# Films that contain silicon, calculated mean nearest-neighbour distance and surface energy

For 10 films that contain silicon, the mean nearest-neighbour distance and surface energy below were calculated with PET-MAD-S 1.6 using UPET 0.3.1.

```
crystal	crystal structure	film	mean nearest-neighbour distance (Å)	surface energy (J/m²)
BaSi2(110)	I4_1/amd	8.3 Å	2.6573	0.608
CdAg2SiS4(100)	I-42m	8.3 Å	2.2471	0.798
SnSiO4(100)	Pmn2_1	8.9 Å	1.8024	1.366
ZrTiSi4(001)	P2/c	4.3 Å	2.4530	1.893
TaSiGe(0001)	P3_212	11.2 Å	2.5993	1.975
TiSi2(010)	Fddd	4.1 Å	2.4565	2.022
AlMoSi(0001)	P3_212	4.4 Å	2.5392	2.263
ScZr3Si4(100)	Imm2	3.8 Å	2.5525	2.270
HfPdSi(001)	Pnma	15.0 Å	2.5504	2.540
HfSi(100)	Pnma	3.5 Å	2.5388	2.582
```

The largest mean nearest-neighbour distance belongs to BaSi2(110) (2.6573 Å), the smallest mean nearest-neighbour distance to SnSiO4(100) (1.8024 Å). The mean nearest-neighbour distance and the surface energy show no clear relation in this table.